For 8 point defects in crystals that contain tellurium we calculated the maximum gap near the Fermi level and distance to the site's neighbours with PBEsol in the unnamed plane-wave code. The values are set out in the following table.

```
crystal    crystal structure                             defect  max. gap near the Fermi level (eV)  mean distance to neighbours (Å)
ZnTe                wurtzite         Si-doped, cell of 36 atoms                               1.158                           2.3854
MgTe                     R3m          P-doped, cell of 24 atoms                               2.298                           2.5030
Mo5Te2Se8                  –                      10% Sc, sheet                               1.019                           2.6205
WMoTe4                     –  Cr-doped, sheet, cell of 36 atoms                               0.927                           2.6218
CdTe             zinc blende         Bi-doped, cell of 32 atoms                               0.411                           2.8124
WTeSe                      –  Sb-doped, sheet, cell of 36 atoms                               0.280                           2.8231
PbTe               rock salt         Sc-doped, cell of 32 atoms                               0.801                           2.9985
GeSb2Te4                   –  Bi-doped, sheet, cell of 28 atoms                               0.324                           3.1111
```

- The data suggest that the distance to the site's neighbours is generally smaller for crystals with a larger maximum gap near the Fermi level.
- This does not hold for every pair. P-doped MgTe has the larger maximum gap near the Fermi level (2.298 eV against 1.158 eV for Si-doped ZnTe), yet its distance to the site's neighbours is larger: 2.5030 Å against 2.3854 Å.
- The largest distance to the site's neighbours belongs to Bi-doped GeSb2Te4 (3.1111 Å) and the smallest to Si-doped ZnTe (2.3854 Å).